## Table of density of states near the Fermi level, surface energy and mean nearest-neighbour distance for films that contain germanium

The table lists density of states near the Fermi level, surface energy and mean nearest-neighbour distance for 10 films that contain germanium. All values were calculated with PBEsol in GPAW 26.7.0.

```
crystal        crystal structure    film  DOS within 0.2 eV of the Fermi level (states/eV per atom)  surface energy (J/m²)  mean nearest-neighbour distance (Å)
Si3GeC2(100)               I-4m2   8.1 Å                                                      0.189                    1.3                                 1.96
Co3Ge2(11-20)              P-6m2   7.7 Å                                                      1.095                    1.7                                 2.33
Co2Ge(010)                  Pnma   3.8 Å                                                      0.950                    1.8                                 2.42
RhGe(100)                   Pnma   8.5 Å                                                      0.665                    2.3                                 2.45
WSiGe(100)                  I4mm   4.9 Å                                                      0.480                    2.4                                 2.51
MoSiGe(010)                 Fdd2   6.6 Å                                                      0.682                    1.8                                 2.53
TaMnGe4(100)                C2/m   4.1 Å                                                      0.798                    1.3                                 2.61
ZrGe(100)                   Pnma   3.5 Å                                                      0.890                    2.2                                 2.65
Li2AgGe(110)             Heusler   8.7 Å                                                      0.381                    0.6                                 2.70
YTiGe(100)                P4/nmm  10.0 Å                                                      1.290                    1.7                                 2.75
```

In this table, the surface energy does not clearly track the mean nearest-neighbour distance. The surface energy is highest for WSiGe(100) (2.4 J/m²) and lowest for Li2AgGe(110) (0.6 J/m²).